**Table of effective electron mass and minimum direct gap for crystals that contain scandium**

This exercise uses calculated data for 6 crystals that contain scandium. The table gives effective electron mass and minimum direct gap, obtained with r2SCAN+rVV10 in VASP. The crystal structures were relaxed beforehand with rev-vdW-DF2. The calculations do not produce the mean atomic mass. That value is fixed by the composition of each crystal.

\begin{tabular}{lrrr}
\hline
crystal & mean atomic mass (u) & electron mass (mₑ) & minimum direct gap (eV) \\
\hline
ScAlBN3 (Cmcm) & 21 & 0.668 & 0.8 \\
Sc2Ge2O5 (P-3m1) & 35 & 0.613 & 1.1 \\
Sc2SnTe4 (I-4m2) & 103 & 0.469 & 0.7 \\
Sc2Ge2S5 (P-3m1) & 44 & 0.424 & 1.1 \\
ScTaPb2O6 (Pmm2) & 74 & 0.330 & 3.1 \\
ScGe2SbTe5 (P3m1) & 106 & 0.220 & 0.4 \\
\hline
\end{tabular}

There is a general trend between the mean atomic mass and the effective electron mass. It is not strict, but a higher mean atomic mass mostly means a smaller effective electron mass. An exception to the trend: Sc2SnTe4 has a higher mean atomic mass than Sc2Ge2S5 (103 u against 44 u), but a larger effective electron mass (0.469 mₑ against 0.424 mₑ). For ScAlBN3 the effective electron mass is 0.668 mₑ, the largest value in the table. For ScGe2SbTe5 it is 0.220 mₑ, the smallest value.